### Calculated electron affinity and ionisation energy for sheets that contain tellurium

The table covers 7 sheets that contain tellurium. For each one it lists the electron affinity and ionisation energy, as calculated in GPAW 26.7.0 with LDA. The crystal structures were relaxed beforehand with a different method, r2SCAN+D3(BJ).

| crystal | form | electron affinity (eV) | ionisation energy (eV) |
|---|---|---|---|
| AlTe | single layer | 3.4 | 5.22 |
| MoTeSe | single layer | 4.0 | 5.25 |
| BiSb5Te9 | 2 layers | 4.4 | 4.89 |
| Sb4Te5Se | 2 layers | 4.5 | 4.87 |
| CrGeTe3 | single layer | 4.9 | 5.16 |
| Hf2TeSe2S | single layer | 5.1 | 5.20 |
| Bi2TeSe2 | parallel, Se over Te | 5.1 | 5.81 |

In this table there is no clear relation between electron affinity and ionisation energy.